This table covers 13 crystals of two elements. It shows mean nearest-neighbour distance, band gap and density. Each value is an r2SCAN+D4 result from the unnamed code.

\begin{tabular}{lrrr}
\hline
crystal & mean nearest-neighbour distance (Å) & band gap (eV) & density (g/cm³) \\
\hline
CdO2 (Pa-3) & 1.757 & 1.9 & 6.4 \\
MgO (wurtzite) & 1.966 & 4.2 & 2.9 \\
AlSe (C2/m) & 2.452 & 1.6 & 3.3 \\
AuBr (P4\_2/ncm) & 2.475 & 1.9 & 8.2 \\
HgO2 (Pa-3) & 1.770 & 0.0 & 9.4 \\
Si3N4 (P6\_3/m) & 1.728 & 5.0 & 3.2 \\
AgCl (rock salt) & 2.757 & 1.5 & 5.7 \\
ZnSe (P6\_3mc) & 2.444 & 1.9 & 5.3 \\
SiO2 (P4\_2/mnm) & 1.757 & 6.6 & 4.3 \\
AlCl3 (C2/m) & 2.323 & 5.9 & 2.5 \\
In2O3 (C2/m) & 2.131 & 1.2 & 7.6 \\
ZnO2 (Pa-3) & 1.684 & 2.9 & 5.6 \\
CuBr (zinc blende) & 2.437 & 0.9 & 5.3 \\
\hline
\end{tabular}

Density spans from 2.5 g/cm³ for AlCl3 to 9.4 g/cm³ for HgO2. So HgO2 has the highest density and AlCl3 the lowest density. Band gap and density tend to move in opposite directions. Where the band gap is larger, the density is mostly lower. One exception is AuBr compared with CuBr. The band gap of AuBr is larger (1.9 eV against 0.9 eV). Its density, 8.2 g/cm³, is still higher than the 5.3 g/cm³ of CuBr. In the series ZnO2 5.6 g/cm³, CdO2 6.4 g/cm³, HgO2 9.4 g/cm³, only one element is replaced, down the same group. The density grows step by step.